Crystals of space group Pnma: volume per atom and density

The following table covers 18 crystals of space group Pnma. Their volume per atom and density are not measured values but results of CHGNet 0.3.0 calculations that I carried out with the chgnet package. The column of mean atomic masses is derived from the formulas alone.

| crystal | volume per atom (Å³) | density (g/cm³) | mean atomic mass (u) |
|---|---|---|---|
| Cs2Se | 47.17 | 4.046 | 115 |
| HfPdSi | 16.27 | 10.649 | 104 |
| HfMoSi | 16.76 | 9.989 | 101 |
| GeTe | 27.26 | 6.097 | 100 |
| PdGe | 16.75 | 8.876 | 90 |
| HfCoP | 13.65 | 10.880 | 89 |
| MoAs | 16.56 | 8.568 | 85 |
| CeSi | 22.93 | 6.089 | 84 |
| YNi | 20.18 | 6.072 | 74 |
| NiGe | 13.68 | 7.970 | 66 |
| FeAs | 13.30 | 8.164 | 65 |
| SiGe | 22.06 | 3.791 | 50 |
| YCrO3 | 11.48 | 5.466 | 38 |
| FeB | 7.99 | 6.924 | 33 |
| SrCO3 | 13.55 | 3.619 | 30 |
| LiMnAsO4 | 12.14 | 3.925 | 29 |
| TiSO5 | 14.08 | 2.694 | 23 |
| MgSiO3 | 8.38 | 3.978 | 20 |

As a tendency, the mean atomic mass and the density rise together: the crystals whose mean atomic mass is higher are mostly those whose density is higher. Compared with FeAs, Cs2Se has a higher mean atomic mass, 115 u against 65 u. Its density, however, is lower: 4.046 g/cm³ for Cs2Se and 8.164 g/cm³ for FeAs. The volume per atom of Cs2Se is 47.17 Å³, and that of FeAs is 13.30 Å³. This difference explains why Cs2Se is less dense than FeAs although its atoms are heavier. Crystals that contain hafnium, of which there are 3, average 10.506 g/cm³ in density, while the others average 5.752 g/cm³. At 10.880 g/cm³, the density of HfCoP is the highest in the set. The lowest density belongs to TiSO5, with 2.694 g/cm³.